### Lattice parameter b and volume per atom of crystals of space group Pm that contain phosphorus

The table lists the lattice parameter b and volume per atom of 15 crystals of space group Pm that contain phosphorus, calculated with PBEsol in SIESTA.

| crystal | b (Å) | volume per atom (Å³) |
|---|---|---|
| AlIn5SbAs4P | 4.293 | 28.23 |
| In5BSbAs4P | 4.165 | 26.37 |
| GaIn3P4 | 4.082 | 24.29 |
| AlGaIn2P4 | 4.001 | 22.94 |
| SiGe5P8 | 3.761 | 22.67 |
| AlGa3As3P | 3.989 | 22.43 |
| AlGa4In3P8 | 3.983 | 22.43 |
| AlGaIn5BP8 | 3.972 | 22.40 |
| In3P2N | 3.973 | 22.06 |
| AlIn5B2P8 | 3.872 | 21.09 |
| Si5GeP8 | 3.609 | 20.70 |
| AlIn2P2N | 3.827 | 19.95 |
| Al3P2N | 3.616 | 16.62 |
| Zr4GeP7 | 3.500 | 16.59 |
| Ta3NbP4 | 3.297 | 15.76 |

The volume per atom is largest for AlIn5SbAs4P and smallest for Ta3NbP4, at 28.23 Å³ and 15.76 Å³. Lattice parameter b and volume per atom tend to rise together: a larger lattice parameter b mostly means a larger volume per atom. In3P2N is an exception: its lattice parameter b is larger than that of SiGe5P8 (3.973 Å against 3.761 Å), yet its volume per atom is smaller (22.06 Å³ against 22.67 Å³). Crystals that contain arsenic (3 in the table) average 25.68 Å³ in volume per atom, the remaining ones 20.62 Å³.